# Maximum shift of a host atom and defect formation energy of point defects in crystals that contain nitrogen from calculation

The following table gives the maximum shift of a host atom and defect formation energy for 6 point defects in crystals that contain nitrogen. These values come from PBE calculations carried out in SIESTA.

| crystal | crystal structure | defect | max. shift of a host atom (Å) | defect formation energy (eV) |
|---|---|---|---|---|
| InN | rock salt | In vacancy, cell of 31 atoms | 0.2 | 4.0 |
| MgGeN2 | R3m | Ge interstitial, cell of 29 atoms | 1.6 | 3.7 |
| Na5C3N6 | Im-3m | Na vacancy (site 2 of 2), cell of 27 atoms | 0.2 | 3.4 |
| Y2ScInN4 | I-4m2 | N vacancy (next to 2 In, 1 Sc and 3 Y), cell of 31 atoms | 0.2 | 2.3 |
| Al2Ga3P3N2 | R3m | N vacancy (1-fold site), cell of 29 atoms | 0.5 | 2.3 |
| Sc5InN6 | Cmmm | N vacancy (site 4 of 4), cell of 23 atoms | 0.2 | 2.1 |

Across these crystals, the maximum shift of a host atom does not follow the defect formation energy in any clear way. The defect formation energy spans from 2.1 eV for the N vacancy in Sc5InN6 to 4.0 eV for the In vacancy in InN. Energies are given for neutral defects, with the pure elements as the source and sink of exchanged atoms.